**Debye temperature, Poisson's ratio and volume per atom of crystals of space group P3m1**

Here you find calculated Debye temperature, Poisson's ratio and volume per atom for 6 crystals of space group P3m1. The method is r2SCAN+D3(BJ), and the program is the unnamed code.

| crystal | elastic Debye temperature (K) | Poisson's ratio | volume per atom (Å³) |
|---|---|---|---|
| Mg4Hg2Te3Se3 | 172 | 0.37 | 30.1 |
| PdTeSe | 191 | 0.36 | 21.9 |
| ScInN2 | 419 | 0.35 | 14.8 |
| ScGaN2 | 524 | 0.33 | 12.7 |
| AlInAsP | 340 | 0.28 | 23.9 |
| AlInSbAs | 268 | 0.28 | 28.5 |

Crystals with a larger volume per atom tend to have a lower Debye temperature. Take AlInAsP and PdTeSe. The volume per atom of AlInAsP is larger (23.9 Å³ vs. 21.9 Å³), but its Debye temperature is higher (340 K vs. 191 K). This goes against the trend. Of all crystals in the table, Mg4Hg2Te3Se3 has the largest volume per atom (30.1 Å³). ScGaN2 has the smallest volume per atom (12.7 Å³).

These calculations do not show whether all of these crystals can be made. Some exist only on paper.